Calculations with LDA in SIESTA 5.4.2 provided the bulk modulus, Fermi velocity and volume per atom of the 10 crystals that contain vanadium collected in the following table.

\begin{tabular}{lrrrr}
\hline
crystal & structure & bulk modulus (GPa) & mean Fermi velocity (×10⁵ m/s) & volume per atom (Å³) \\
\hline
VGe2Sb & R3m & 72.1 & 2.48 & 19.1 \\
VAl3 & I4/mmm & 133.2 & 2.16 & 14.0 \\
VRuSi & half-Heusler & 196.4 & 2.35 & 14.9 \\
VMn & CsCl type & 286.4 & 5.43 & 11.2 \\
VFe3 & Cu3Au type & 302.8 & 3.50 & 10.4 \\
TiVN2 & P-3m1 & 327.3 & 2.70 & 8.9 \\
VC & rock salt & 339.1 & 4.87 & 8.6 \\
NbVN2 & P-3m1 & 355.9 & 2.83 & 9.4 \\
TaVN2 & P-3m1 & 365.9 & 3.02 & 9.4 \\
VWN2 & P-3m1 & 400.5 & 5.18 & 9.1 \\
\hline
\end{tabular}

The highest bulk modulus in the table belongs to VWN2, with 400.5 GPa. The lowest bulk modulus is that of VGe2Sb, with 72.1 GPa. In general, the bulk modulus tends to be lower where the volume per atom is larger. A counterexample is provided by TaVN2 and TiVN2. With a volume per atom of 9.4 Å³, TaVN2 exceeds the 8.9 Å³ of TiVN2 in this respect, yet its bulk modulus is higher: 365.9 GPa, as opposed to 327.3 GPa for TiVN2. The 4 crystals that contain nitrogen have a mean bulk modulus of 362.4 GPa, while the remaining crystals have a mean of 221.7 GPa. Volumes obtained with LDA are generally a little smaller than measured values, so that the densities are somewhat overestimated.